The table lists density and volume per atom for 11 crystals of space group P-4m2, calculated with PBE in VASP. The formula alone fixes the mean atomic mass, so no calculation enters that column. As a rule, PBE gives slightly larger volumes than experiment and hence slightly lower densities.

| crystal | mean atomic mass (u) | density (g/cm³) | volume per atom (Å³) |
|---|---|---|---|
| B3N | 12 | 2.86 | 6.73 |
| Zr3SiO8 | 36 | 5.40 | 11.01 |
| Ta2SiO3 | 73 | 10.68 | 11.35 |
| Ga2PdS3 | 57 | 5.03 | 18.81 |
| Al2BiN | 69 | 5.99 | 19.21 |
| KTaO2 | 63 | 5.29 | 19.76 |
| AlB5Sb6 | 68 | 5.57 | 20.17 |
| As2Se | 76 | 5.48 | 23.11 |
| Sc2GaS | 48 | 3.10 | 25.67 |
| Be3CdTe4 | 81 | 5.23 | 25.81 |
| AlBBi2 | 114 | 6.99 | 27.08 |

Across the table, mean atomic masses and volumes per atom mostly rise together. Not every pair follows the rule. The mean atomic mass of Ta2SiO3 is higher than that of Sc2GaS, 73 u against 48 u, yet its volume per atom, 11.35 Å³, is smaller than that of Sc2GaS, 25.67 Å³.